For 8 crystals of space group Cmmm that contain selenium, we calculated the lattice parameter a, lattice parameter b, density of states near the Fermi level and density with PBE in GPAW, and the results are listed in the table.

```
crystal  a (Å)  b (Å)  DOS within 0.2 eV of the Fermi level (states/eV per atom)  density (g/cm³)
TaVSe4   8.666  8.861                                                      0.692             6.63
TaFeSe4  8.341  8.646                                                      0.758             7.13
SiSnSe4  8.826  8.972                                                      0.296             5.07
GeSnSe4  8.994  9.046                                                      0.447             5.27
GePbSe4  8.973  9.176                                                      0.811             5.83
TaGaSe4  8.600  9.350                                                      0.191             6.36
HfSnSe4  9.004  9.206                                                      0.204             6.17
TaCrSe4  8.542  8.769                                                      0.417             6.72
```

A larger lattice parameter a usually goes with a lower density in this table. This is a tendency, and it has exceptions. HfSnSe4 and SiSnSe4 run against this: HfSnSe4 has the larger lattice parameter a (9.004 Å against 8.826 Å), yet its density is higher (6.17 g/cm³ against 5.07 g/cm³). The mean lattice parameter a is 8.537 Å for the 4 crystals that contain tantalum and 8.949 Å for all the others. Of all the crystals listed, HfSnSe4 has the largest lattice parameter a (9.004 Å) and TaFeSe4 the smallest (8.341 Å).